Table of crystals of space group Cmcm that contain oxygen with their computed band gap and density

For 9 crystals of space group Cmcm that contain oxygen we calculated the band gap and density with PBEsol in the unnamed code, and the table collects the results.

```
crystal  band gap (eV)  density (g/cm³)
CaIrO3             0.0             8.37
WO3                1.4             6.91
Ga2O3              1.5             6.73
TlPO4              0.9             6.29
AlO2               0.0             3.79
TiAl2O5            3.0             3.71
NaOH               3.0             2.13
SiO2               5.5             1.86
H6C2SO2            6.1             1.44
```

The density spans from 1.44 g/cm³ for H6C2SO2 up to 8.37 g/cm³ for CaIrO3. The density and the band gap mostly pull in opposite directions here. Where the density is higher, the band gap is usually smaller. WO3 and AlO2 go against the trend. WO3 has the higher density of the two (6.91 g/cm³ versus 3.79 g/cm³), but its band gap of 1.4 eV is larger than the 0.0 eV we get for AlO2.